Crystals of three elements: minimum direct gaps

Calculations with PBE, run in FLEUR MaX-R8.1, provide the minimum direct gaps of the 11 crystals of three elements in the table below. Before these calculations, the crystal structures were relaxed with PBEsol. We take the mean atomic mass from the chemical formula. No calculation is needed for it.

```
crystal          structure  mean atomic mass (u)  minimum direct gap (eV)
AlBiO3                R-3c                 56.79                    2.740
Ga3As2P               Imm2                 65.00                    0.913
CuAgCl2               R-3m                 60.58                    0.227
ZrCdO3                 R3c                 50.33                    2.730
Na2ClF                R-3m                 25.11                    4.320
Sc2Sn2O7             Fd-3m                 39.94                    2.923
ScInO3            P6_3/mmc                 41.55                    2.422
ZnSiO3                  Cm                 28.29                    1.159
YHSe                 P-6m2                 56.30                    1.891
NaPN2                I-42d                 20.49                    4.889
CsSnBr3   cubic perovskite                 98.27                    0.342
```

Crystals with a larger minimum direct gap mostly have a lower mean atomic mass. The tendency does not hold for AlBiO3 and ZnSiO3. Although AlBiO3 has a larger minimum direct gap (2.740 eV against 1.159 eV), its mean atomic mass is higher than that of ZnSiO3 (56.79 u against 28.29 u). The minimum direct gap ranges from 0.227 eV for CuAgCl2 to 4.889 eV for NaPN2.